# Crystals that contain gallium: minimum optical phonon frequency and elastic constant C13

The table covers 14 crystals that contain gallium. Their minimum optical phonon frequency and elastic constant C13 were not measured but calculated, using MACE-MPA-0+D3(BJ) as implemented in MACE. Mean atomic masses were taken from the formulas, not from the calculations.

| crystal | structure | mean atomic mass (u) | min. optical phonon at Γ (cm⁻¹) | C13 (GPa) |
|---|---|---|---|---|
| LuGa3O6 | R3 | 48.0 | 132.46 | 113 |
| ScAlGaN3 | P3m1 | 30.6 | 123.69 | 111 |
| YGaCO | P6_3mc | 46.7 | 68.04 | 93 |
| NbGaO4 | P-4m2 | 37.8 | 63.39 | 83 |
| LaGaBi2O6 | R3 | 72.3 | 96.64 | 77 |
| GaTlCu2S4 | I-4 | 66.2 | 65.67 | 64 |
| Y2GaInSe6 | P-6m2 | 83.6 | -85.54 | 48 |
| Lu2GaInSe6 | P-6m2 | 100.8 | -91.84 | 48 |
| Ga4In3Sb4As3 | R3m | 95.4 | 21.76 | 31 |
| Sc2GaInSe6 | P-3m1 | 74.8 | -29.15 | 25 |
| AlGaB2N4 | P-6m2 | 21.8 | -268.17 | 19 |
| Ga8Te2Se3S3 | P3m1 | 71.6 | 14.62 | 16 |
| GaInSeS | P-6m2 | 73.9 | 20.82 | 11 |
| GaSbI3Cl3 | P3 | 84.8 | 40.36 | 2 |

Where the minimum optical phonon frequency was higher, the elastic constant C13 was mostly higher too. Not every pair followed it. GaSbI3Cl3 had a higher minimum optical phonon frequency than Lu2GaInSe6 (40.36 cm⁻¹ against -91.84 cm⁻¹), but an elastic constant C13 of 2 GPa, which was lower than the 48 GPa of Lu2GaInSe6. GaInSeS compared with Y2GaInSe6 is an exception too. Although the minimum optical phonon frequency of GaInSeS is higher (20.82 cm⁻¹ against -85.54 cm⁻¹), its elastic constant C13 is lower: 11 GPa against 48 GPa. Imaginary phonon frequencies were listed in the table as negative numbers. Where one appeared, the structure was not stable in the form given.